Below are 6 films that contain oxygen. Their mean nearest-neighbour distance and surface energy come from calculations with rigid-ion Morse in LAMMPS 22 Jul 2025.

```
crystal	crystal structure	film	mean nearest-neighbour distance (Å)	surface energy (J/m²)
CaO(110)	rock salt	3.4 Å	2.29	1.41
Mg3Zn2O5(001)	Immm	22.7 Å	2.07	1.96
SnO2(100)	I4_1/amd	6.0 Å	1.96	1.76
MgZn3O4(11-20)	P3m1	4.9 Å	1.93	1.27
ScAl3O6(10-10)	P-3m1	8.2 Å	1.84	1.92
MgSiO3(001)	C2/m	11.1 Å	1.67	1.60
```

In the table, the mean nearest-neighbour distance ranges from 1.67 Å for MgSiO3(001) to 2.29 Å for CaO(110). So CaO(110) has the largest mean nearest-neighbour distance and MgSiO3(001) the smallest mean nearest-neighbour distance. We see no clear link between the surface energy and the mean nearest-neighbour distance here.